## Minimum direct gaps of crystals that contain sulfur

The table lists the minimum direct gaps of 11 crystals that contain sulfur, calculated with optB86b-vdW in VASP. Before these calculations, the structures had been relaxed with another method, r2SCAN. The mean atomic mass is not a result of the calculations. It follows directly from the formula.

| crystal | mean atomic mass (u) | minimum direct gap (eV) |
|---|---|---|
| Pb3Se2S (P-3m1) | 135 | 0.4 |
| Pb2SeS (P4/nmm) | 131 | 0.4 |
| OsS2 (Pnnm) | 85 | 0.8 |
| Mg5Te4S (I-4m2) | 66 | 2.2 |
| Ga2TeS2 (I4_1md) | 66 | 2.2 |
| Ge2SeS (P4/nmm) | 64 | 0.6 |
| NaInS2 (I-42d) | 50 | 2.0 |
| Mg2SnS3 (P-3m1) | 44 | 1.5 |
| ZnAlGaS4 (I-4) | 41 | 2.9 |
| LiNbS3 (R3c) | 39 | 1.1 |
| Na4SeSO8 (F222) | 24 | 4.0 |

On the whole, the minimum direct gap is smaller where the mean atomic mass is higher. Against this tendency, Mg5Te4S has a higher mean atomic mass than LiNbS3 (66 u against 39 u) and still a larger minimum direct gap (2.2 eV against 1.1 eV).